### Summary of maximum zone-centre phonon frequency without LO shift, mean nearest-neighbour distance, formation energy and minimum direct gap for crystals of space group I4/mmm that contain oxygen

The following table contains calculated values of the maximum zone-centre phonon frequency without LO shift, mean nearest-neighbour distance, formation energy and minimum direct gap for 11 crystals of space group I4/mmm that contain oxygen. The calculations were performed in VASP 6.6.1 with PBE.

| crystal | max. phonon at Γ, no LO shift (cm⁻¹) | mean nearest-neighbour distance (Å) | formation energy (eV/atom) | minimum direct gap (eV) |
|---|---|---|---|---|
| Ta2O5 | 1021.06 | 1.9218 | -2.744 | 1.662 |
| BaO2 | 880.92 | 1.9027 | -1.923 | 2.337 |
| Zn2SiO4 | 809.28 | 1.8218 | -1.566 | 2.177 |
| SrLi2Ta2O7 | 757.24 | 2.0513 | -2.822 | 2.627 |
| Ca2SiO4 | 694.39 | 1.9585 | -2.899 | 5.123 |
| Sc2SO2 | 606.13 | 2.2722 | -2.877 | 2.281 |
| Ba2ZrO4 | 511.70 | 2.2788 | -3.087 | 3.236 |
| Y2TeO2 | 499.68 | 2.4889 | -2.979 | 2.209 |
| CsAgO | 465.50 | 2.3941 | -0.803 | 1.446 |
| La2TeO2 | 404.71 | 2.6319 | -3.035 | 2.170 |
| Sr4Bi2O | 264.08 | 2.9047 | -1.486 | 0.958 |

- At 1021.06 cm⁻¹, the maximum zone-centre phonon frequency without LO shift of Ta2O5 is the highest in this set. That of Sr4Bi2O, at 264.08 cm⁻¹, is the lowest.
- A tendency is apparent: where the maximum zone-centre phonon frequency without LO shift is higher, the mean nearest-neighbour distance is usually smaller.
- One exception is Ta2O5, compared with Zn2SiO4. Although the maximum zone-centre phonon frequency without LO shift of Ta2O5 is higher (1021.06 cm⁻¹ against 809.28 cm⁻¹), its mean nearest-neighbour distance (1.9218 Å) is larger than that of Zn2SiO4 (1.8218 Å).